The table lists the work function and density of states near the Fermi level of 13 films that contain rhodium, calculated with PBE in SIESTA. The geometries used here were relaxed with PBEsol in an earlier step.

```
crystal         crystal structure    film  work function (eV)  DOS within 0.2 eV of the Fermi level (states/eV per atom)
Al3Rh2Ir(001)                C2/m  19.0 Å                4.72                                                      0.260
Rh2IrSn(100)               I4/mmm   7.9 Å                4.67                                                      0.893
Al3CoRhRu(010)               Amm2   4.1 Å                4.56                                                      1.086
Ga2RhRu(110)              Heusler   6.3 Å                4.52                                                      0.671
NdRh2Si2(100)              I4/mmm   4.0 Å                3.80                                                      0.739
Rh2SiGe(010)               Pmc2_1   6.4 Å                4.21                                                      0.400
RhIr3(010)                   C2/m   8.1 Å                4.36                                                      1.308
Al2RhOs(110)              Heusler   8.4 Å                4.69                                                      0.571
YRh(110)                CsCl type   9.6 Å                3.02                                                      0.652
CoRh(11-20)               WC type   6.5 Å                4.09                                                      1.332
V2CoRhGe2(100)             Pmn2_1   3.7 Å                4.41                                                      1.187
PtRhO4(010)                  Cmmm   6.4 Å                6.53                                                      0.657
AuRhPb4(100)                 I422   7.0 Å                3.39                                                      0.508
```

Sorting by the work function leaves the density of states near the Fermi level without a clear pattern. For Al3Rh2Ir(001), the work function is 4.72 eV and the density of states near the Fermi level 0.260 states/eV per atom. For Rh2IrSn(100), these are 4.67 eV and 0.893 states/eV per atom, close in the first but not in the second.